## Results for point defects in crystals that contain palladium: outward shift of the neighbours, density of states near the Fermi level and maximum shift of a host atom

The table below lists the outward shift of the neighbours, density of states near the Fermi level and maximum shift of a host atom of 18 point defects in crystals that contain palladium, all calculated with PBEsol in the unnamed plane-wave code.

| crystal | crystal structure | defect | mean outward shift of neighbours (Å) | DOS within 0.4 eV of the Fermi level (states/eV per atom) | max. shift of a host atom (Å) |
|---|---|---|---|---|---|
| TiPd5Si | P4/mmm | Pd-on-Ti antisite, cell of 28 atoms | 0.02 | 0.357 | 0.0 |
| LaGa3Pd2 | P6/mmm | Ga-on-Pd antisite, cell of 36 atoms | 0.05 | 0.380 | 0.1 |
| CoNiPd | P3m1 | Pd vacancy, cell of 26 atoms | −0.03 | 1.228 | 0.1 |
| NbCuPd6 | P4/mmm | Pd vacancy (next to 4 Nb and 8 Pd), cell of 31 atoms | −0.05 | 0.723 | 0.1 |
| LaScPd6 | P4/mmm | Sc vacancy, cell of 31 atoms | −0.03 | 0.709 | 0.1 |
| Cu4Pd | I4/m | Pd vacancy, cell of 29 atoms | −0.06 | 0.325 | 0.1 |
| PdPt | P4/mmm | Pd vacancy, cell of 31 atoms | −0.06 | 1.467 | 0.1 |
| NiPdSi2 | Pmn2_1 | Si-on-Pd antisite, cell of 32 atoms | −0.01 | 0.341 | 0.1 |
| FeNi4Pd2Pt | P4mm | Pd vacancy, cell of 31 atoms | −0.06 | 1.240 | 0.1 |
| Cd3Pd | Cu3Au type | Cd vacancy, cell of 31 atoms | −0.06 | 0.334 | 0.1 |
| Ni3PdSi2Ge2 | Pm | Si vacancy (6-fold site), cell of 31 atoms | 0.02 | 0.317 | 0.2 |
| PdPt3Si4 | Pm | Pt vacancy (site 1 of 3), cell of 31 atoms | −0.10 | 0.244 | 0.2 |
| PdPtGe2 | Pmn2_1 | Pd vacancy, cell of 31 atoms | −0.08 | 0.299 | 0.2 |
| PdPtSiGe | Pmc2_1 | Pd vacancy, cell of 31 atoms | −0.09 | 0.276 | 0.2 |
| LaPd5 | P6/mmm | La-on-Pd antisite (6-fold site), cell of 36 atoms | 0.08 | 0.627 | 0.3 |
| Ti3Pd3Pt2Si8 | Pm | Si vacancy (next to 3 Pd, 2 Pt, 5 Si and 3 Ti), cell of 31 atoms | −0.05 | 0.504 | 0.3 |
| TiPdGe | P-62m | Ge vacancy (next to 6 Pd and 3 Ti), cell of 26 atoms | −0.18 | 0.670 | 0.3 |
| ThAl8Pd4 | I4/mmm | Th-on-Pd antisite, cell of 26 atoms | 0.22 | 0.390 | 0.9 |

Of all crystals in the table, the Pd vacancy in PdPt has the highest density of states near the Fermi level (1.467 states/eV per atom) and the Pt vacancy in PdPt3Si4 the lowest density of states near the Fermi level (0.244 states/eV per atom). The density of states near the Fermi level and the maximum shift of a host atom show no obvious trend against each other in this set.